Results for crystals that contain manganese: net spin moment per atom and band gap on the k-point mesh

My calculations with r2SCAN in VASP gave the net spin moment per atom and band gap on the k-point mesh of the 11 crystals that contain manganese shown in the table. The crystal structures used here had already been relaxed with PBE+U. A gap below 0.1 eV counts as zero. Unlike the other columns, the mean atomic mass comes from the formula and not from the calculations.

```
crystal             net moment per atom (μB)  gap on the k-point mesh (eV)  mean atomic mass (u)
Mn5FeO8 (Cm)                            0.07                          0.49                    33
HfMn4Pb5O15 (Cmm2)                      0.48                          0.00                    67
Sr2MnO3F (P4/nmm)                       0.57                          0.00                    42
K2V4MnO13 (I4mm)                        0.15                          0.96                    27
Mn2Pb4O7 (Cmce)                         0.62                          0.58                    81
Ba2Mn6O13 (C2/m)                        0.95                          0.00                    39
Mn4ZnFeO8 (F-43m)                       0.86                          0.00                    33
KMnNiF6 (Imma)                          0.22                          0.94                    30
K2MgMnF6 (P4/mmm)                       0.00                          3.63                    27
Mn5MoO8 (C2)                            0.36                          0.00                    36
Sr4V2Mn2O9 (Fmmm)                       0.33                          0.00                    42
```

I found the largest net spin moment per atom for Ba2Mn6O13, at 0.95 μB, while the smallest belongs to K2MgMnF6, at 0.00 μB. When I compared the band gap on the k-point mesh with the net spin moment per atom, a larger band gap on the k-point mesh was most of the time linked to a smaller net spin moment per atom. I noticed at least one case that does not fit. With 0.58 eV, the band gap on the k-point mesh of Mn2Pb4O7 is larger than the 0.00 eV of Sr4V2Mn2O9, but the net spin moment per atom of Mn2Pb4O7 is larger, at 0.62 μB against 0.33 μB.